The minimum direct gaps of crystals that contain titanium

Using VASP at the r2SCAN0 level, we obtain the minimum direct gaps for 18 crystals that contain titanium. The table below summarizes them. Before these calculations, we relax the crystal structures with PBE. We derive the mean atomic mass from the formula alone, not from the calculations.

```
crystal            structure  mean atomic mass (u)  minimum direct gap (eV)
BaLa2TiO6                R32                 55.90                     4.62
BaSrTiSnO6              Pmmm                 48.75                     5.46
TiSnPb2O6                R3m                 67.70                     5.17
PbTiO3      cubic perovskite                 60.61                     3.78
HfTiO4                  Cmmm                 48.39                     4.76
BaTiO3                  Amm2                 46.64                     5.46
TiSiC2                 P-4m2                 24.99                     2.61
BaTiO3                  P4mm                 46.64                     4.87
TiO2                    Pbcn                 26.62                     5.15
ZrTi2Pb3O9              P4mm                 63.50                     4.97
TiSnO4                  Pnc2                 38.43                     5.52
HfTiPb2O6               P4mm                 73.68                     5.11
PbTiO3                  P4mm                 60.61                     4.92
ZrTiSi2O8                 P1                 26.94                     7.06
ZrHfTi2O8                 P2                 41.12                     5.44
La2Ti2O7              Cmc2_1                 44.14                     5.74
ZrTiPb2O6               Pmm2                 64.95                     4.75
SrTiO3      cubic perovskite                 36.70                     4.65
```

The data reveal no systematic link between the minimum direct gap and the mean atomic mass. For TiSnPb2O6 the minimum direct gap is 5.17 eV, for TiO2 it is 5.15 eV, almost the same. The mean atomic mass, in contrast, differs clearly: 67.70 u and 26.62 u. Among these crystals, ZrTiSi2O8 has the largest minimum direct gap, 7.06 eV, and TiSiC2 the smallest, 2.61 eV. These calculations leave open whether each of the crystals can actually be made, and some are known only on paper.